Values of formation energy and minimum direct gap across crystals that contain indium

The table below holds the formation energy and minimum direct gap of 14 crystals that contain indium, obtained from HSE06 calculations performed in the unnamed code. Whether each of these crystals can actually be made is not addressed by such calculations. Some are known only as hypothetical structures.

| crystal | structure | formation energy (eV/atom) | minimum direct gap (eV) |
|---|---|---|---|
| InN | zinc blende | 0.08 | 0.5 |
| InN | wurtzite | 0.07 | 0.7 |
| In6SbAsP4 | C222 | -0.30 | 0.8 |
| In2BAsP2 | Cm | -0.10 | 0.9 |
| LuIn3C3 | P6_3/mmc | 0.46 | 1.0 |
| In4AsP3 | R3m | -0.34 | 1.0 |
| YIn3C3 | P6_3/mmc | 0.44 | 1.1 |
| ScIn3C3 | P6_3/mmc | 0.49 | 1.1 |
| GaIn2AsP2 | Cm | -0.38 | 1.2 |
| AlIn2AsP2 | Cm | -0.45 | 1.7 |
| Ga4InP5 | R3m | -0.46 | 2.0 |
| ScAlIn2O6 | C2/m | -2.41 | 3.2 |
| La2ScInO6 | C2/m | -3.12 | 5.9 |
| ScInB2O6 | R-3 | -2.67 | 6.3 |

A higher formation energy mostly goes with a smaller minimum direct gap. Compared with In6SbAsP4, ScIn3C3 has a higher formation energy, 0.49 eV/atom against -0.30 eV/atom, and nevertheless a larger minimum direct gap, 1.1 eV against 0.8 eV.